# Volume per atom and density of crystals of space group R-3m that contain magnesium

Below, the volume per atom and density of 12 crystals of space group R-3m that contain magnesium are shown. These values were obtained from PET-MAD-S 1.6 calculations in UPET. The mean atomic mass was not calculated here. It is given by the chemical formula alone.

```
crystal	mean atomic mass (u)	volume per atom (Å³)	density (g/cm³)
LiMg	15.6	20.99	1.2
MgSiP2	28.6	16.57	2.9
Mg2SeS	39.9	19.07	3.5
MgZrH6	15.2	6.76	3.7
Mg3ZnO4	25.3	9.41	4.5
Li2Mg4CoAu	45.9	16.45	4.6
MgSn2P2	64.7	22.56	4.8
MgSiSb2	74.0	23.87	5.1
MgSnSe2	75.2	24.05	5.2
MgSn2As2	82.3	24.20	5.6
MgSn2Sb2	101.0	28.50	5.9
MgSn2Bi2	135.9	30.06	7.5
```

The volume per atom and the mean atomic mass tend to rise together. A larger volume per atom is mostly found with a higher mean atomic mass. Against this tendency, the mean atomic mass of LiMg (15.6 u) is lower than that of Li2Mg4CoAu (45.9 u), although LiMg has a larger volume per atom (20.99 Å³ against 16.45 Å³). Of all entries, the volume per atom of MgSn2Bi2 is largest (30.06 Å³). That of MgZrH6 is smallest (6.76 Å³).